# Calculated elastic constant C44, shear modulus and volume per atom of crystals of space group P4/mmm

Below are the elastic constant C44, shear modulus and volume per atom of 12 crystals of space group P4/mmm. They were calculated with MACE-MPA-0. The program was MACE 0.3.16.

```
crystal     C44 (GPa)  shear modulus (GPa)  volume per atom (Å³)
LiLaIn6          20.6                   18                 25.54
Sc2BiIO4          9.9                   28                 19.24
Ti2TaAlW4        64.5                   45                 16.05
Ba3TaSn2O9       82.0                   81                 14.81
Ti2CuRh          64.2                   25                 14.70
TiAl2Cu         105.1                   78                 14.60
CoPtSi4          43.3                   32                 14.55
MoTe3O12         56.5                   98                 13.97
Re2MoO9          59.3                  111                 13.84
Sr2TiZnO6        51.8                   52                 12.51
FeNi            115.0                   87                 11.38
HfNbO4           48.7                   93                 10.77
```

No crystal in the table has a shear modulus above that of Re2MoO9, which is 111 GPa. None has a shear modulus below that of LiLaIn6, which is 18 GPa. As a rule, a higher shear modulus goes with a smaller volume per atom in this table.

Ba3TaSn2O9 and CoPtSi4 form an exception. Ba3TaSn2O9 has the higher shear modulus of the two, with 81 GPa against 32 GPa. Its volume per atom, however, is larger, with 14.81 Å³ against 14.55 Å³. Ti2TaAlW4 and Ti2CuRh form another exception. Ti2TaAlW4 has the higher shear modulus, at 45 GPa against 25 GPa. Yet its volume per atom is larger, at 16.05 Å³ against 14.70 Å³. 6 crystals in the table contain oxygen. Their mean shear modulus is 77 GPa. The mean for the other crystals is 48 GPa.